## Minimum direct gaps calculated for crystals that contain gallium

This table reports the minimum direct gaps of 9 crystals that contain gallium, calculated with HSEsol using VASP. The geometries used here come from an earlier relaxation with r2SCAN. As for the mean atomic mass, it is fixed by the formula and does not depend on the calculations.

```
crystal,structure,minimum direct gap (eV),mean atomic mass (u)
AlGa3As3N,Pmm2,0.6,59.37
Sc5GaN6,C2/m,2.4,31.55
GaCuO2,R-3m,3.7,41.32
GaCuS2,I-42d,2.1,49.35
Sc2AlGaSe6,Cm,1.2,66.04
GaAlAs2,I-42d,2.0,61.64
YGa2N3,C2/c,2.7,45.06
AlGaIn2P4,Cm,2.0,56.28
GaIn3S6,R3,1.5,60.65
```

Among these crystals, GaCuO2 has the largest minimum direct gap, 3.7 eV, and AlGa3As3N the smallest minimum direct gap, 0.6 eV. There is a general tendency for the minimum direct gap to be smaller where the mean atomic mass is higher. An exception is GaAlAs2: its mean atomic mass (61.64 u) is higher than that of AlGa3As3N (59.37 u), yet its minimum direct gap, 2.0 eV, is larger than that of AlGa3As3N (0.6 eV). Averaged over the 4 entries that contain aluminium, the minimum direct gap is 1.4 eV, whereas the remaining crystals average 2.5 eV.